### Data set on crystals that contain selenium, with isotopically pure lattice thermal conductivity at 300 K and volume per atom

For 13 crystals that contain selenium, isotopically pure lattice thermal conductivity at 300 K and volume per atom were calculated with r2SCAN in VASP and are given in the table.

```json
[
  {"crystal": "CsLaSe2", "structure": "R-3m", "lattice thermal conductivity at 300 K, single isotopes (W/(m K))": 2.11, "volume per atom (Å³)": 36.478},
  {"crystal": "Cd4Te3Se", "structure": "P-43m", "lattice thermal conductivity at 300 K, single isotopes (W/(m K))": 4.85, "volume per atom (Å³)": 33.597},
  {"crystal": "MgCd3Se4", "structure": "P-43m", "lattice thermal conductivity at 300 K, single isotopes (W/(m K))": 6.04, "volume per atom (Å³)": 28.191},
  {"crystal": "Cd4Se3S", "structure": "P-43m", "lattice thermal conductivity at 300 K, single isotopes (W/(m K))": 8.68, "volume per atom (Å³)": 28.008},
  {"crystal": "Al2TeSe4", "structure": "I4/m", "lattice thermal conductivity at 300 K, single isotopes (W/(m K))": 4.74, "volume per atom (Å³)": 26.870},
  {"crystal": "Zn2CdTeSe2", "structure": "P3m1", "lattice thermal conductivity at 300 K, single isotopes (W/(m K))": 4.45, "volume per atom (Å³)": 26.595},
  {"crystal": "BeCd3Se4", "structure": "P-43m", "lattice thermal conductivity at 300 K, single isotopes (W/(m K))": 5.93, "volume per atom (Å³)": 25.500},
  {"crystal": "MgGa2Se4", "structure": "I-42m", "lattice thermal conductivity at 300 K, single isotopes (W/(m K))": 11.35, "volume per atom (Å³)": 25.283},
  {"crystal": "Mg2SeS", "structure": "P-4m2", "lattice thermal conductivity at 300 K, single isotopes (W/(m K))": 22.32, "volume per atom (Å³)": 24.318},
  {"crystal": "Ga2Se2S", "structure": "Imm2", "lattice thermal conductivity at 300 K, single isotopes (W/(m K))": 10.51, "volume per atom (Å³)": 24.259},
  {"crystal": "Be3CdSe4", "structure": "P-43m", "lattice thermal conductivity at 300 K, single isotopes (W/(m K))": 15.27, "volume per atom (Å³)": 19.949},
  {"crystal": "Zn2BeSe2S", "structure": "Imm2", "lattice thermal conductivity at 300 K, single isotopes (W/(m K))": 16.18, "volume per atom (Å³)": 19.762},
  {"crystal": "Be2SeS", "structure": "I-42d", "lattice thermal conductivity at 300 K, single isotopes (W/(m K))": 67.92, "volume per atom (Å³)": 15.800}
]
```

On the whole, a larger volume per atom went with a lower isotopically pure lattice thermal conductivity at 300 K in this table. Against this tendency, MgCd3Se4 had a larger volume per atom than Zn2CdTeSe2 (28.191 Å³ and 26.595 Å³) but a higher isotopically pure lattice thermal conductivity at 300 K (6.04 W/(m K) and 4.45 W/(m K)). At the top of the range in isotopically pure lattice thermal conductivity at 300 K stood Be2SeS with 67.92 W/(m K), and at the bottom CsLaSe2 with 2.11 W/(m K). Crystals that contain sulfur, 5 in all, averaged 25.12 W/(m K) in isotopically pure lattice thermal conductivity at 300 K, against 6.84 W/(m K) for the remaining ones.